Below you'll find volume per atom, formation energy and density for 12 crystals that contain cadmium. These are calculated values. I used UPET 0.3.1 with PET-OMat-S+D3(BJ). The mean atomic mass follows from the formula alone. The calculations don't give it.

| crystal | structure | volume per atom (Å³) | mean atomic mass (u) | formation energy (eV/atom) | density (g/cm³) |
|---|---|---|---|---|---|
| Be3CdS4 | P3m1 | 16.349 | 33 | -0.9243 | 3.40 |
| ZnBe5Cd3Hg3S12 | P31m | 19.712 | 60 | -0.6380 | 5.03 |
| MgCdSi2P4 | I-4 | 20.643 | 40 | -0.3093 | 3.19 |
| CdP2 | I4_122 | 21.955 | 58 | -0.0725 | 4.40 |
| ZnCdHgS3 | P3m1 | 23.427 | 79 | -0.5524 | 5.61 |
| CdS | zinc blende | 25.193 | 72 | -0.6841 | 4.76 |
| MgZnCd2Se4 | P3m1 | 26.436 | 79 | -0.7282 | 4.95 |
| MgCdSe2 | P3m1 | 27.255 | 74 | -0.8848 | 4.49 |
| Cd5PbTeS5 | Cm | 27.498 | 88 | -0.5544 | 5.32 |
| Cd2AsCl | R3m | 29.299 | 84 | -0.3888 | 4.75 |
| Cd5PbTeSe5 | Cm | 30.468 | 108 | -0.4594 | 5.87 |
| Cd2HgTe2Se | P3m1 | 32.833 | 127 | -0.3024 | 6.40 |

Be3CdS4 has the smallest volume per atom here, 16.349 Å³. At the other end is Cd2HgTe2Se, with 32.833 Å³. If you sort by volume per atom, the mean atomic mass mostly rises along with it. A larger volume per atom tends to mean a higher mean atomic mass. The trend breaks for MgCdSe2 and ZnCdHgS3. Their volumes per atom are 27.255 Å³ and 23.427 Å³, their mean atomic masses 74 u and 79 u. So MgCdSe2 has the larger volume per atom but a lower mean atomic mass.